Density of states near the Fermi level and formation energy of crystals that contain antimony

We calculate the density of states near the Fermi level and formation energy of 10 crystals that contain antimony with PBEsol in CP2K 2026.2, and the following table reports the results. The column of mean atomic masses follows from the formulas and owes nothing to the calculations.

```
crystal     structure  DOS within 0.2 eV of the Fermi level (states/eV per atom)  formation energy (eV/atom)  mean atomic mass (u)
WSb2           I4/mcm                                                        0.7                       0.401                 142.5
VGe2Sb            R3m                                                        0.7                       0.216                  79.5
PbSb           P4/mmm                                                        0.6                       0.102                 164.5
Ni3Sb            Pmmn                                                        0.7                      -0.039                  74.5
SrZrZn4Sb4       P2/m                                                        0.4                      -0.192                  92.7
Nb6AlSb          Pm-3                                                        1.3                      -0.208                  88.3
CaGaAgSb2        P3m1                                                        0.3                      -0.299                  92.2
BaHfAg2Sb4       P4mm                                                        0.4                      -0.344                 127.3
NbSbS4           Cmmm                                                        0.3                      -0.460                  57.2
HfPbSbN          P3m1                                                        0.4                      -0.665                 130.4
```

WSb2 shows the highest formation energy in the table (0.401 eV/atom), while HfPbSbN shows the lowest (-0.665 eV/atom). The density of states near the Fermi level and the formation energy largely move together: where the density of states near the Fermi level is higher, the formation energy is usually higher too.

One exception concerns Nb6AlSb and PbSb: Nb6AlSb has the higher density of states near the Fermi level, 1.3 states/eV per atom compared with 0.6 states/eV per atom, but its formation energy, -0.208 eV/atom, is lower than the 0.102 eV/atom of PbSb. The tendency fails again for HfPbSbN and CaGaAgSb2. HfPbSbN has the higher density of states near the Fermi level, 0.4 states/eV per atom against 0.3 states/eV per atom, while its formation energy of -0.665 eV/atom remains lower than the -0.299 eV/atom we find for CaGaAgSb2.

Whether every crystal considered here can be made lies beyond what such calculations show. A few exist only on paper.